Computed effective hole mass, band gap, formation energy and maximum zone-centre phonon frequency without LO shift for crystals that contain gallium

The table lists the effective hole mass, band gap, formation energy and maximum zone-centre phonon frequency without LO shift of 7 crystals that contain gallium, calculated with PBE+D3(BJ) in GPAW.

\begin{tabular}{lrrrrr}
\hline
crystal & structure & hole mass (mₑ) & band gap (eV) & formation energy (eV/atom) & max. phonon at Γ, no LO shift (cm⁻¹) \\
\hline
GaSe & P-6m2 & 0.21 & 0.787 & -0.5662 & 309.73 \\
GaN & zinc blende & 0.32 & 1.551 & -0.4884 & 572.51 \\
Ga4SeS3 & Cm & 0.33 & 1.228 & -0.6821 & 361.20 \\
Ga2Te2ICl & P2/m & 0.69 & 1.490 & -0.6481 & 353.64 \\
Al2GaAs2P & I-4m2 & 0.23 & 1.407 & -0.4237 & 419.58 \\
GaS & P-6m2 & 0.39 & 1.539 & -0.7332 & 368.47 \\
GaP & zinc blende & 0.21 & 1.649 & -0.3923 & 366.61 \\
\hline
\end{tabular}

Crystals with a higher formation energy tend to have a smaller effective hole mass. Compared with GaSe, Al2GaAs2P has a higher formation energy, -0.4237 eV/atom against -0.5662 eV/atom, and nevertheless a larger effective hole mass, 0.23 mₑ against 0.21 mₑ.